## The mean nearest-neighbour distance and formation energy of crystals of space group Pma2

The following table holds results for 7 crystals of space group Pma2, namely their mean nearest-neighbour distance and formation energy. These were computed with PET-OMat-S in UPET. Unlike the other columns, the mean atomic mass needs no calculation, since it is fixed by the formula alone. It should be kept in mind that some of these crystals exist only on paper, and calculations of this kind cannot show whether all of them can be made.

| crystal | mean nearest-neighbour distance (Å) | mean atomic mass (u) | formation energy (eV/atom) |
|---|---|---|---|
| YNiIr | 2.7103 | 113.3 | −0.6608 |
| Fe2CoPtB2 | 2.1633 | 64.6 | −0.1791 |
| Fe2CoPdB2 | 2.1713 | 49.8 | −0.1460 |
| TaNbCN | 2.2227 | 75.0 | −0.8162 |
| HfZnCd | 2.7858 | 118.8 | −0.0223 |
| Fe2CoNiB2 | 2.1318 | 41.8 | −0.2570 |
| Ga2Tl2Te3Se | 2.8149 | 126.2 | −0.4218 |

Looking at the mean nearest-neighbour distance column, Ga2Tl2Te3Se comes out on top with 2.8149 Å and Fe2CoNiB2 at the bottom with 2.1318 Å. In this table, a larger mean nearest-neighbour distance mostly goes along with a higher mean atomic mass. This does not hold for Fe2CoPdB2 and Fe2CoPtB2. Although Fe2CoPdB2 has the larger mean nearest-neighbour distance of the two (2.1713 Å against 2.1633 Å), its mean atomic mass is lower, at 49.8 u against 64.6 u. No steady trend in the mean nearest-neighbour distance is seen in the series Fe2CoNiB2 2.1318 Å, Fe2CoPdB2 2.1713 Å, Fe2CoPtB2 2.1633 Å, even though only one element is replaced by the next one down its group.